For 9 phosphorus-doped crystals that contain oxygen, the maximum atomic spin moment, substitution energy and gap between filled and empty levels were calculated with PBEsol. The calculations were performed with VASP 6.6.1, and the results are collected in the table.

| crystal | crystal structure | defect | max. spin moment of an atom (μB) | substitution energy (eV) | gap between filled and empty levels (eV) |
|---|---|---|---|---|---|
| ZnCdSiO4 | I2_12_12_1 | P-doped, cell of 28 atoms | 0.3 | 5.2 | 0.673 |
| WPbO4 | I4_1/a | P-doped, cell of 24 atoms | 0.3 | 5.6 | 0.216 |
| GeSn3O8 | Pmmm | P-doped, cell of 24 atoms | 0.3 | 5.7 | 0.000 |
| RbLaTiO4 | I4mm | P-doped, cell of 35 atoms | 0.4 | 6.3 | 0.000 |
| TiO2 | Pbcn | P-doped, cell of 24 atoms | 0.3 | 6.4 | 0.021 |
| Ti4Bi2O11 | C2/m | P-doped, cell of 34 atoms | 0.2 | 6.7 | 0.066 |
| LuVO4 | I4_1/amd | P-doped, cell of 36 atoms | 0.3 | 7.0 | 0.286 |
| HfTi3O8 | C222 | P-doped, cell of 36 atoms | 0.3 | 7.0 | 0.368 |
| TiSi3O8 | Immm | P-doped, cell of 36 atoms | 0.4 | 9.0 | 0.140 |

When the crystals are compared by gap between filled and empty levels, no consistent trend in the maximum atomic spin moment is observed.